## Reading a table of crystals of space group P3m1: band gaps

Consider the following 13 crystals of space group P3m1. Their band gaps were calculated using GPAW 26.7.0 at the r2SCAN+D3(BJ) level, and the results are given in the table. It should be borne in mind that the atomic positions and cell shapes come from a prior relaxation with r2SCAN. The mean atomic mass column is obtained from the formula alone, not from the computed results.

```json
[
  {"crystal": "InSiCN", "band gap (eV)": 1.9, "mean atomic mass (u)": 42.2},
  {"crystal": "Ga3AsP2", "band gap (eV)": 1.7, "mean atomic mass (u)": 57.7},
  {"crystal": "Ga5InP6", "band gap (eV)": 1.5, "mean atomic mass (u)": 54.1},
  {"crystal": "Ga3AlAs4", "band gap (eV)": 1.1, "mean atomic mass (u)": 67.0},
  {"crystal": "Ga6As5P", "band gap (eV)": 1.1, "mean atomic mass (u)": 68.7},
  {"crystal": "Zn2TeSe", "band gap (eV)": 1.0, "mean atomic mass (u)": 84.3},
  {"crystal": "Al2SbAs", "band gap (eV)": 0.9, "mean atomic mass (u)": 62.7},
  {"crystal": "Al6SbAs3P2", "band gap (eV)": 0.8, "mean atomic mass (u)": 47.5},
  {"crystal": "GeSn", "band gap (eV)": 0.0, "mean atomic mass (u)": 95.7},
  {"crystal": "GaIn2BiP2", "band gap (eV)": 0.0, "mean atomic mass (u)": 95.0},
  {"crystal": "Ge3Sn", "band gap (eV)": 0.0, "mean atomic mass (u)": 84.1},
  {"crystal": "Ga5InSbAs5", "band gap (eV)": 0.0, "mean atomic mass (u)": 80.0},
  {"crystal": "ZnCuTe2", "band gap (eV)": 0.0, "mean atomic mass (u)": 96.0}
]
```

Crystals with a larger band gap tend, on the whole, to have a lower mean atomic mass. Compare Ga3AlAs4 with Al6SbAs3P2. The band gap of Ga3AlAs4 is larger (1.1 eV against 0.8 eV), while its mean atomic mass is higher (67.0 u against 47.5 u). Comparing Ga6As5P with Al2SbAs gives another exception. Although Ga6As5P has the larger band gap, at 1.1 eV against 0.9 eV, its mean atomic mass of 68.7 u is higher than the 62.7 u found for Al2SbAs.